### Point defects in crystals that contain oxygen: change in volume per atom and distance to the site's neighbours

For 8 point defects in crystals that contain oxygen I give here the change in volume per atom and distance to the site's neighbours. The values come from my own calculations with PBEsol, run in the unnamed code.

| crystal | crystal structure | defect | change in volume (%) | mean distance to neighbours (Å) |
|---|---|---|---|---|
| SiO2 | C2/c | 2.78% Br | 7.63 | 2.53 |
| HfNb3O6 | R-3 | Lu-doped, cell of 40 atoms | 0.59 | 2.18 |
| Ba2In2O5 | Ima2 | Zn-doped, cell of 36 atoms | −1.75 | 2.16 |
| AlGa3O6 | Cm | 16.7% N | 2.32 | 2.01 |
| Nb2Cu3O8 | P-1 | N-doped, cell of 26 atoms | −0.34 | 1.98 |
| CdO | P4_2/mnm | Ga-doped, cell of 32 atoms | −1.94 | 1.88 |
| BaGeB2O6 | R-3 | 7.14% Al | 0.99 | 1.79 |
| CaV2O5 | Pmmn | 25% Nb | 2.44 | 1.79 |

Sorting the crystals by change in volume per atom brings no clear order into their distance to the site's neighbours.